The lattice parameter a, elastic constant C11 and maximum zone-centre phonon frequency without LO shift given below for 6 crystals with the spinel structure were obtained from rigid-ion Morse calculations performed with LAMMPS 22 Jul 2025.

| crystal | a (Å) | C11 (GPa) | max. phonon at Γ, no LO shift (cm⁻¹) |
|---|---|---|---|
| Al2NiO4 | 8.06 | 283.64 | 957.6 |
| Mg2ZrO4 | 8.82 | 139.60 | 906.8 |
| Mg2SiO4 | 8.15 | 298.27 | 881.2 |
| Mn2SiO4 | 8.39 | 260.72 | 858.4 |
| Mg2SnO4 | 8.66 | 173.48 | 828.7 |
| Sc2ZnO4 | 8.72 | 251.82 | 742.5 |

Mg2SiO4 shows the highest elastic constant C11 of all entries, 298.27 GPa. At the other end of the range lies Mg2ZrO4, with 139.60 GPa. As a rule, though not in every case, the lattice parameter a is smaller for crystals whose elastic constant C11 is higher. The trend does not hold for Mg2SiO4 and Al2NiO4. The elastic constant C11 is higher for Mg2SiO4 (298.27 GPa) than for Al2NiO4 (283.64 GPa), but the lattice parameter a of Mg2SiO4, 8.15 Å, is larger than the 8.06 Å of Al2NiO4. A mean elastic constant C11 of 203.78 GPa is found for the 3 crystals that contain magnesium, and a mean of 265.39 GPa for all others.